Calculated with rev-vdW-DF2 in VASP, the effective hole mass and effective electron mass of 11 crystals of two elements are collected in the table below. The column for mean atomic mass is derived from the formula alone.

| crystal | structure | mean atomic mass (u) | hole mass (mₑ) | electron mass (mₑ) |
|---|---|---|---|---|
| CaTe | rock salt | 83.8 | 0.317 | 0.35 |
| GaSe | R3m | 74.3 | 0.186 | 0.10 |
| H2Se | P4_2nm | 27.0 | 0.875 | 0.28 |
| WSe2 | P6_3/mmc | 113.9 | 0.899 | 0.48 |
| RuO4 | P-43n | 33.0 | 3.858 | 2.38 |
| AsS | P2_1/c | 53.5 | 1.182 | 0.75 |
| SnSe2 | CdI2 type | 92.2 | 0.587 | 0.26 |
| BiI | C2/m | 167.9 | 0.512 | 0.16 |
| MoO3 | Pnma | 36.0 | 1.665 | 0.93 |
| SO2 | Aea2 | 21.4 | 1.960 | 2.51 |
| MgCl2 | R-3m | 31.7 | 1.216 | 0.37 |

Crystals with a larger effective electron mass mostly have a larger effective hole mass as well. One exception is CaTe: its effective electron mass is larger than that of SnSe2 (0.35 mₑ against 0.26 mₑ), yet its effective hole mass is smaller (0.317 mₑ against 0.587 mₑ). Effective electron mass ranges from 0.10 mₑ for GaSe to 2.51 mₑ for SO2.